**Table of ionisation energy, electron affinity and band gap for films with (001) faces**

The table covers 11 films with (001) faces. For each one it lists the ionisation energy, electron affinity and band gap, as calculated in CP2K 2026.2 with PBE+D3. Keep in mind that the structures were not relaxed with the same method: the relaxation was done with PBEsol.

| crystal | crystal structure | film | ionisation energy (eV) | electron affinity (eV) | band gap (eV) |
|---|---|---|---|---|---|
| Hg2P3Cl(001) | C2/c | 11.2 Å | 5.1 | 4.766 | 0.351 |
| Mg2ZnO3(001) | Immm | 17.9 Å | 4.2 | 2.803 | 1.381 |
| Mg5Zn2O7(001) | C2/m | 13.2 Å | 4.4 | 2.406 | 1.968 |
| Na3PS4(001) | I-43m | 17.3 Å | 5.8 | 3.467 | 2.358 |
| LaGaO3(001) | Pnma | 11.0 Å | 6.1 | 3.587 | 2.544 |
| Al2O3(001) | C2/m | 10.9 Å | 6.7 | 4.005 | 2.697 |
| MgSiO3(001) | C2/c | 4.9 Å | 5.8 | 2.493 | 3.324 |
| BaI2(001) | Pnma | 21.1 Å | 5.3 | 1.765 | 3.525 |
| LiAlO2(001) | P4_12_12 | 4.7 Å | 6.2 | 2.627 | 3.537 |
| KCl(001) | rock salt | 15.6 Å | 6.3 | 1.152 | 5.107 |
| BaCl2(001) | Pnma | 18.7 Å | 6.6 | 1.491 | 5.115 |

The largest band gap in the table belongs to BaCl2(001), at 5.115 eV, and the smallest to Hg2P3Cl(001), at 0.351 eV. On the whole, band gap and ionisation energy move in the same direction here. Crystals with a larger band gap mostly show a higher ionisation energy. A counterexample is BaI2(001), which has a larger band gap than LaGaO3(001) (3.525 eV against 2.544 eV) and still an ionisation energy that is lower (5.3 eV against 6.1 eV). Here is a further case. Compare LiAlO2(001), whose band gap is 3.537 eV, with Al2O3(001), whose band gap is 2.697 eV. Although LiAlO2(001) has the larger band gap, its ionisation energy of 6.2 eV is lower than the 6.7 eV found for Al2O3(001).